Crystals of two elements: calculated Fermi velocity and maximum atomic spin moment

The table below lists the Fermi velocity and maximum atomic spin moment of 10 crystals of two elements, all calculated with LDA in SIESTA. The crystal structures used here had been relaxed beforehand with another method, PBEsol.

```
crystal   structure  mean Fermi velocity (×10⁵ m/s)  max. spin moment of an atom (μB)
MnO       rock salt                           4.387                              4.14
FeCo           Imma                           3.424                              2.62
Fe3Ni          R-3m                           2.832                              2.41
Fe2Ni     CdI2 type                           2.456                              2.39
FeCo       I4_1/amd                           2.166                              2.32
VPd3     Cu3Au type                           2.278                              1.34
NiPd          P-3m1                           2.015                              0.77
Ni3Pd          Pmmm                           2.193                              0.68
Ni3Au          Imm2                           1.723                              0.53
NiAg         P4/mmm                           2.399                              0.29
```

The maximum atomic spin moment and the Fermi velocity tend to rise together: where the maximum atomic spin moment is larger, the Fermi velocity is usually higher too. A case that runs against it is FeCo (I4_1/amd), whose maximum atomic spin moment of 2.32 μB exceeds the 0.29 μB of NiAg, while its Fermi velocity of 2.166 ×10⁵ m/s is lower than the value for NiAg, 2.399 ×10⁵ m/s. The maximum atomic spin moment ranges from 0.29 μB for NiAg up to 4.14 μB for MnO.